### Calculated minimum direct gap, electron affinity and ionisation energy of films that contain germanium

The table below lists 12 films that contain germanium with their minimum direct gap, electron affinity and ionisation energy, all calculated with HSE06@PBE in GPAW. We took structures that had already been relaxed with PBE.

| crystal | crystal structure | film | minimum direct gap (eV) | electron affinity (eV) | ionisation energy (eV) |
|---|---|---|---|---|---|
| Si5Ge2C(100) | I-4 | 13.2 Å | 0.9 | 4.26 | 5.130 |
| Ba6SiGeI4(010) | Fdd2 | 3.6 Å | 1.0 | 1.84 | 2.811 |
| CaGaGeH(11-20) | P3m1 | 10.4 Å | 1.1 | 3.40 | 4.289 |
| Ge2SnTe2Se(010) | Cm | 4.2 Å | 1.4 | 3.67 | 4.855 |
| Ge2TeS(010) | Cm | 8.1 Å | 1.6 | 3.80 | 5.259 |
| Si3Ge2(100) | C2/m | 11.4 Å, H-capped | 1.7 | 3.31 | 5.034 |
| Ag2GeS3(010) | Cmc2_1 | 10.6 Å | 2.0 | 4.44 | 6.442 |
| SiGe(11-20) | R3m | 6.0 Å, H-capped | 2.1 | 3.02 | 5.106 |
| Si7Ge(010) | Cmm2 | 4.7 Å, H-capped | 2.5 | 3.72 | 5.410 |
| Na2ZnGeO4(010) | C2/m | 4.5 Å | 2.5 | 2.99 | 5.490 |
| MgGeO3(100) | C2/m | 11.6 Å | 3.4 | 4.81 | 8.194 |
| ZrGeO4(010) | Cmmm | 6.8 Å | 3.6 | 5.25 | 8.822 |

The electron affinity is largest for ZrGeO4(010) (5.25 eV) and smallest for Ba6SiGeI4(010) (1.84 eV). The electron affinity and the ionisation energy mostly move together here. A crystal with a larger electron affinity usually also has a higher ionisation energy. One exception is Ge2SnTe2Se(010) compared with Na2ZnGeO4(010): Ge2SnTe2Se(010) has the larger electron affinity of the two (3.67 eV against 2.99 eV), yet its ionisation energy is lower (4.855 eV against 5.490 eV). Si5Ge2C(100) is another exception: its electron affinity is larger than that of Si7Ge(010) (4.26 eV against 3.72 eV), yet its ionisation energy is lower (5.130 eV against 5.410 eV). The mean electron affinity is 4.35 eV for the group of 3 crystals that contain oxygen, against 3.50 eV outside that group.